Calculated outward shift of the neighbours and defect formation energy of point defects in crystals that contain bismuth

This table gives the outward shift of the neighbours and defect formation energy for 6 point defects in crystals that contain bismuth. The values come from calculations with r2SCAN+D3(BJ)-ATM, done in the unnamed code.

| crystal | crystal structure | defect | mean outward shift of neighbours (Å) | defect formation energy (eV) |
|---|---|---|---|---|
| TaBiS4 | Cm | Bi vacancy, cell of 35 atoms | 0.03 | 1.693 |
| SrAgBiSe3 | P2_1/m | Se vacancy (next to 1 Ag, 2 Bi and 3 Sr), cell of 23 atoms | -0.11 | 2.186 |
| YPdBi | half-Heusler | Y-on-Bi antisite, cell of 24 atoms | -0.09 | 2.987 |
| LiRuBi2O6 | P2_1/c | Bi-on-Li antisite, cell of 40 atoms | 0.09 | 3.167 |
| YBiTeO2 | I4mm | Bi vacancy, cell of 24 atoms | 0.22 | 3.265 |
| Mg2BiSb3O12 | Cmm2 | Mg vacancy (site 1 of 2), cell of 35 atoms | 0.05 | 10.845 |

Of all crystals in the table, the Mg vacancy in Mg2BiSb3O12 has the highest defect formation energy, at 10.845 eV. The lowest defect formation energy belongs to the Bi vacancy in TaBiS4, at 1.693 eV. The table shows a link between the two properties. A higher defect formation energy mostly comes with a larger outward shift of the neighbours. The Se vacancy in SrAgBiSe3 and the Bi vacancy in TaBiS4 go against this tendency. The defect formation energy of the Se vacancy in SrAgBiSe3 is higher, 2.186 eV against 1.693 eV. Yet its outward shift of the neighbours is smaller, -0.11 Å against 0.03 Å. The defect formation energy averages 5.759 eV over the 3 crystals that contain oxygen. Over the rest it averages 2.289 eV. The pure elements serve as the source and sink of atoms. The defects themselves are neutral.